Calculations with PBE in SIESTA provided the volume per atom, band gap and density of 7 crystals of space group Imm2 that contain nitrogen, which are presented in the following table.

```
crystal      volume per atom (Å³)  band gap (eV)  density (g/cm³)
HfTi2CN2                     10.7           0.00             8.14
ScAlGaN3                     10.1           1.63             5.05
Y2Sc3Al2N7                   11.7           0.44             4.69
Y2Sc3Ga2N7                   12.1           0.76             5.38
Hf2Nb3SiCN3                  12.7           0.00             9.40
Y2Sc3In2N7                   13.0           0.95             5.83
In5AsN4                      18.5           0.00             6.34
```

An inverse relation between density and band gap is apparent. Crystals whose density is higher generally have a smaller band gap, though not in every case. An exception is Y2Sc3In2N7. Its density (5.83 g/cm³) is higher than that of Y2Sc3Al2N7 (4.69 g/cm³), yet its band gap, 0.95 eV, is larger than the 0.44 eV of Y2Sc3Al2N7. The 4 crystals that contain scandium have a mean band gap of 0.94 eV, compared with 0.00 eV for the remaining ones. Along the series Y2Sc3Al2N7 0.44 eV, Y2Sc3Ga2N7 0.76 eV, Y2Sc3In2N7 0.95 eV, in which one element moves down a group of the periodic table, the band gap rises at each step.